### Crystals of space group R3m: band gap, volume per atom and effective hole mass

Below are PBEsol results for 13 crystals of space group R3m. The calculations were run in VASP and give the band gap, volume per atom and effective hole mass of each crystal.

\begin{tabular}{lrrr}
\hline
crystal & band gap (eV) & volume per atom (Å³) & hole mass (mₑ) \\
\hline
Zn2Cd2TeSe3 & 0.42 & 26.68 & 0.171 \\
Al4Sb2AsP & 0.49 & 25.34 & 0.236 \\
YSc2InN4 & 0.68 & 12.30 & 0.404 \\
ScSbSe3 & 0.72 & 24.57 & 0.408 \\
B2CS & 0.77 & 8.93 & 0.407 \\
Al5B2P7 & 0.93 & 17.91 & 0.345 \\
Mg5TeS4 & 1.07 & 24.42 & 0.443 \\
Zn3BeTe4 & 1.59 & 26.49 & 0.224 \\
Ti3ZnCdO8 & 1.94 & 11.90 & 1.933 \\
ZrTiSn2O6 & 2.03 & 13.36 & 0.680 \\
NaAgBrCl & 2.11 & 22.71 & 1.099 \\
AlGaB3N5 & 2.27 & 7.83 & 0.974 \\
Sc2O3 & 2.91 & 12.13 & 0.953 \\
\hline
\end{tabular}

The band gap of Sc2O3 is the largest in this set, at 2.91 eV. At the other end, Zn2Cd2TeSe3 has a band gap of 0.42 eV. There is a tendency for effective hole mass and band gap to move in the same direction. Crystals with a larger effective hole mass mostly show a larger band gap. The trend does not hold for ScSbSe3 and Zn3BeTe4. ScSbSe3 has a larger effective hole mass than Zn3BeTe4 (0.408 mₑ and 0.224 mₑ). Its band gap of 0.72 eV is still smaller than the 1.59 eV of Zn3BeTe4. Another exception is found for Ti3ZnCdO8 and Sc2O3. The effective hole mass of Ti3ZnCdO8 is larger, at 1.933 mₑ compared with 0.953 mₑ for Sc2O3. Yet the band gap of Ti3ZnCdO8 is smaller, at 1.94 eV compared with 2.91 eV. The 3 crystals that contain oxygen have a mean band gap of 2.29 eV. For the others, the mean is 1.10 eV.